### Shear modulus, longitudinal speed of sound and mean nearest-neighbour distance calculated for crystals that contain cobalt

Calculations with PET-OMat-S, run in UPET, gave the shear modulus, longitudinal speed of sound and mean nearest-neighbour distance of 8 crystals that contain cobalt, which are listed in the table. These calculations did not show whether all of these crystals can be made, and some of them exist only on paper.

```
crystal         structure  shear modulus (GPa)  longitudinal speed of sound (km/s)  mean nearest-neighbour distance (Å)
CoPt3Si4               Cm                76.53                                 5.1                                2.356
Co3PtSi2Sn2            Pm                53.01                                 4.8                                2.359
AlCoRu               Cmcm                60.38                                 5.7                                2.497
Al5Co2Ru3            C2/m               106.73                                 6.8                                2.523
ZrCoAs       half-Heusler                83.35                                 5.7                                2.527
CoRh                 P2/m                97.55                                 4.7                                2.554
Co4Ir2WMo            Amm2               140.87                                 5.6                                2.564
TaCoAgRu             Pmmm               103.78                                 5.2                                2.679
```

The mean nearest-neighbour distance ranged from 2.356 Å for CoPt3Si4 to 2.679 Å for TaCoAgRu, so these two crystals had the smallest and the largest mean nearest-neighbour distance in the set. On the whole, the shear modulus was higher where the mean nearest-neighbour distance was larger, although the tendency was not strict.

CoRh did not follow this tendency. Its mean nearest-neighbour distance was larger than that of Al5Co2Ru3 (2.554 Å against 2.523 Å), yet its shear modulus was lower, at 97.55 GPa against 106.73 GPa. With a mean nearest-neighbour distance of 2.554 Å for CoRh and 2.564 Å for Co4Ir2WMo, the two crystals were close in mean nearest-neighbour distance, yet their shear modulus came out clearly apart, at 97.55 GPa and 140.87 GPa.